The table lists the change in volume per atom and density of states near the Fermi level of 9 point defects in crystals that contain tellurium, calculated with r2SCAN in VASP.

```
crystal	crystal structure	defect	change in volume (%)	DOS within 0.4 eV of the Fermi level (states/eV per atom)
ZnCuTeS	R3m	25% Sb	5.791	0.41
TlCu2Te2	I4/mmm	Mn-doped, cell of 25 atoms	1.670	0.36
GeSb2Te4	R-3m	Sn-doped, cell of 28 atoms	1.309	0.45
InCuTeS	R3m	Pt-doped, cell of 28 atoms	0.791	0.28
PdTe2	CdI2 type	Pt-doped, cell of 27 atoms	0.320	0.43
ScTe	NiAs type	Ti-doped, cell of 36 atoms	-0.356	0.74
In2TeSe	R-3m	14.3% P	-1.595	0.42
ReMoTe2S2	Imm2	25% As	-1.954	0.29
InTe	I4/mmm	25% P, +1% biaxial strain in the (001) plane	-5.401	0.35
```

- Knowing the change in volume per atom of a crystal in this table says little about its density of states near the Fermi level.
- The mean change in volume per atom is 2.751 % for the 3 crystals that contain copper and -1.279 % for all others.
- Of all entries, ZnCuTeS with 25% Sb reaches the largest change in volume per atom with 5.791 %, while InTe with 25% P stays at -5.401 %, the smallest value listed.